**Calculated mean nearest-neighbour distance and reflectance at 589 nm for a set of crystals that contain gallium**

Below are LAK values of mean nearest-neighbour distance and reflectance at 589 nm for 6 crystals that contain gallium, obtained with VASP. The mean atomic mass requires no calculation beyond the formula. Such calculations do not show whether all of these crystals can be made, and some exist only on paper.

```
crystal              mean nearest-neighbour distance (Å)  mean atomic mass (u)  reflectance at 589 nm (%)
Ga2TeSeS (Cc)                                      2.414                 75.62                       22.0
Ga2Mo3 (P4/mbm)                                    2.556                 85.46                       45.7
Li2GaRh (F-43m)                                    2.611                 46.63                       65.7
Li8AlGa3Rh4 (P-43m)                                2.587                 43.96                       67.1
Li4AlGaRh2 (P-4m2)                                 2.586                 41.29                       67.2
Li8Al3GaRh4 (P-43m)                                2.582                 38.61                       67.6
```

Mean atomic mass and reflectance at 589 nm tend to move in opposite directions across the table. An exception is Ga2Mo3: its mean atomic mass is higher than that of Ga2TeSeS (85.46 u against 75.62 u), yet its reflectance at 589 nm is higher (45.7 % against 22.0 %). Among these crystals, Li8Al3GaRh4 shows the highest reflectance at 589 nm and Ga2TeSeS the lowest, with 67.6 % and 22.0 %. A mean reflectance at 589 nm of 67.3 % holds for the 3 crystals that contain aluminium, compared with 44.5 % for the others.